**Crystals of space group F-43m that contain oxygen, calculated minimum direct gap and lattice parameter a**

The minimum direct gap and lattice parameter a given here for 8 crystals of space group F-43m that contain oxygen come from r2SCAN calculations in VASP 6.6.1.

```
crystal     minimum direct gap (eV)  a (Å)
KLaMgMoO6                     2.371  7.879
KLaMgTeO6                     3.379  7.896
LiHfTiBiO6                    1.789  7.917
BaLiLaTeO6                    3.999  7.992
NaHfNbPbO6                    3.074  8.080
KCaZrTaO6                     3.244  8.119
BaNaLaTeO6                    3.650  8.171
KBaZrNbO6                     2.762  8.217
```

Across these crystals, lattice parameter a and minimum direct gap vary without a clear connection. Crystals that contain barium (3 in the table) average 8.127 Å in lattice parameter a, the remaining ones 7.978 Å. The largest lattice parameter a belongs to KBaZrNbO6 (8.217 Å), the smallest lattice parameter a to KLaMgMoO6 (7.879 Å).